The table below lists longitudinal speed of sound, Poisson's ratio, volume per atom and Young's modulus for 9 crystals that contain nickel. All values were calculated with PET-OMat-S in UPET 0.3.1.

| crystal | longitudinal speed of sound (km/s) | Poisson's ratio | volume per atom (Å³) | Young's modulus (GPa) |
|---|---|---|---|---|
| NaNiO2 (C2/m) | 6.4 | 0.22 | 10.229 | 167.24 |
| MnFe3Ni3Pd (P4mm) | 5.7 | 0.32 | 12.143 | 193.39 |
| Al2CoNi (Pmm2) | 6.3 | 0.30 | 12.398 | 168.15 |
| CoNiRhRu (Pm) | 5.8 | 0.29 | 12.610 | 271.63 |
| FeNi3Pt4 (P-4m2) | 4.5 | 0.33 | 13.301 | 217.46 |
| AlInCoNi (I4/mmm) | 4.9 | 0.37 | 13.736 | 107.19 |
| Ni3P2Cl2 (C2/m) | 5.1 | 0.34 | 15.141 | 82.92 |
| NiAuSnSb (P3m1) | 3.7 | 0.34 | 20.447 | 87.64 |
| NiAu5Sn6 (R-3) | 3.0 | 0.40 | 22.671 | 45.73 |

Crystals with a higher longitudinal speed of sound tend to have a smaller volume per atom. For Ni3P2Cl2 and FeNi3Pt4 the pattern is reversed: Ni3P2Cl2 leads in longitudinal speed of sound (5.1 km/s against 4.5 km/s), yet its volume per atom is larger (15.141 Å³ against 13.301 Å³).